**Calculated formation energy and maximum atomic spin moment of crystals of space group Amm2**

This exercise uses calculated data for 7 crystals of space group Amm2. The table gives formation energy and maximum atomic spin moment, obtained with PBE+U in VASP. The mean atomic mass is not a calculated result. It follows directly from the chemical formula.

| crystal | formation energy (eV/atom) | mean atomic mass (u) | max. spin moment of an atom (μB) |
|---|---|---|---|
| Ca2LaMn4O8 | -2.458 | 37.79 | 4.4 |
| Sr3VMnO7 | -2.818 | 40.06 | 3.6 |
| Cr2O3F | -2.320 | 28.50 | 2.8 |
| CdNi7O8 | -1.082 | 40.70 | 1.8 |
| BaLa3Ni2O8 | -2.860 | 57.10 | 1.7 |
| K3Li2VF9 | -2.978 | 23.54 | 1.6 |
| SrTa4V2O16 | -3.029 | 50.84 | 0.0 |

The largest maximum atomic spin moment in the table belongs to Ca2LaMn4O8, at 4.4 μB. The smallest belongs to SrTa4V2O16, at 0.0 μB. The maximum atomic spin moment and the formation energy go roughly hand in hand here. A larger maximum atomic spin moment generally comes with a higher formation energy. An example against the trend is Ca2LaMn4O8 compared with CdNi7O8. With 4.4 μB against 1.8 μB, Ca2LaMn4O8 has the larger maximum atomic spin moment. Its formation energy, however, is lower: -2.458 eV/atom against -1.082 eV/atom.